For 6 crystals of space group P4/mmm, Quantum ESPRESSO calculations at the PBEsol level give the c-axis product of resistivity and mean free path, volume per atom, c-axis Drude plasma energy and maximum zone-centre phonon frequency without LO shift shown below.

```
crystal,c-axis product of resistivity and mean free path (×10⁻¹⁶ Ω m²),volume per atom (Å³),c-axis Drude plasma energy (eV),"max. phonon at Γ, no LO shift (cm⁻¹)"
NiCu,8.61,10.744,5.3,293
Al2CoCu,12.53,12.003,4.6,365
CoPtSi2,7.40,12.214,6.7,393
NbCo2Rh,8.74,12.467,5.0,255
CuAu,8.61,14.165,8.4,207
TiAgIr2,13.32,14.628,3.6,226
```

A larger volume per atom tends to go with a lower maximum zone-centre phonon frequency without LO shift. Compare CoPtSi2 with NiCu. With 12.214 Å³, CoPtSi2 has the larger volume per atom (against 10.744 Å³), yet its maximum zone-centre phonon frequency without LO shift of 393 cm⁻¹ is higher than the 293 cm⁻¹ of NiCu.